Calculated maximum atomic spin moment and gap between filled and empty levels for 11 point defects in crystals that contain tin are tabulated here. Method: HSE06, program: the unnamed code. Structures were relaxed beforehand with r2SCAN.

| crystal | crystal structure | defect | max. spin moment of an atom (μB) | gap between filled and empty levels (eV) |
|---|---|---|---|---|
| ZnSnO3 | R-3 | Fe-doped, cell of 40 atoms | 3.717 | 0.000 |
| Cu2ZnSnS4 | I-42m | Cr-doped, cell of 40 atoms | 3.471 | 1.044 |
| Cd2SnO4 | Pbam | Sn vacancy, cell of 27 atoms | 0.892 | 0.710 |
| CdSnO3 | R-3 | N-doped, cell of 40 atoms | 0.737 | 2.298 |
| SiGe3Sn2N8 | R3m | Sn vacancy (4-fold site), cell of 27 atoms | 0.693 | 0.000 |
| Cu2ZnSnSe4 | I-4 | Re-doped, cell of 40 atoms | 0.641 | 0.656 |
| Ba4Zr3SnO12 | P4/mmm | Zr vacancy (site 1 of 2), cell of 39 atoms | 0.636 | 0.000 |
| SnO2 | I4_1/amd | P-doped, cell of 30 atoms | 0.463 | 1.940 |
| SnS2 | Fd-3m | 6.25% Mg | 0.451 | 0.276 |
| Ge2SnO6 | C2/c | Ga-doped, cell of 36 atoms | 0.348 | 0.599 |
| Sr4SnO6 | R-3c | Sr vacancy (6-fold site), cell of 43 atoms | 0.201 | 0.038 |

The gap between filled and empty levels and the maximum atomic spin moment show no clear relation in this table.